The table lists the calculated minimum optical phonon frequency and maximum zone-centre phonon frequency without LO shift of 11 crystals that contain aluminium, obtained with PET-OMat-S in UPET.

```
crystal             min. optical phonon at Γ (cm⁻¹)  max. phonon at Γ, no LO shift (cm⁻¹)
AlSb2P3 (I-4m2)                               21.29                                   406
TiAl4W (F222)                                 24.87                                   375
Al3Ga3SbAs5 (P3m1)                            37.06                                   357
AlGa4As3P2 (I-4m2)                            61.45                                   382
AlFe6BiN2 (Fm-3m)                             64.27                                   566
Y3Sc4AlN8 (Pmmm)                              67.82                                   668
Ti2AlPt2P (R3m)                               76.50                                   320
LuAlO3 (P6_3/mmc)                             80.02                                   814
Al8Co3Ru5 (Pmmm)                             100.35                                   365
Zr2AlInN4 (Cmmm)                             104.38                                   534
TaAlCoRu (P4mm)                              140.73                                   358
```

The minimum optical phonon frequency of these crystals shows no clear dependence on their maximum zone-centre phonon frequency without LO shift. Among these crystals the minimum optical phonon frequency is highest for TaAlCoRu (140.73 cm⁻¹) and lowest for AlSb2P3 (21.29 cm⁻¹). The maximum zone-centre phonon frequency without LO shift of Al3Ga3SbAs5 (357 cm⁻¹) is close to that of TaAlCoRu (358 cm⁻¹), while the minimum optical phonon frequency is 37.06 cm⁻¹ and 140.73 cm⁻¹ respectively.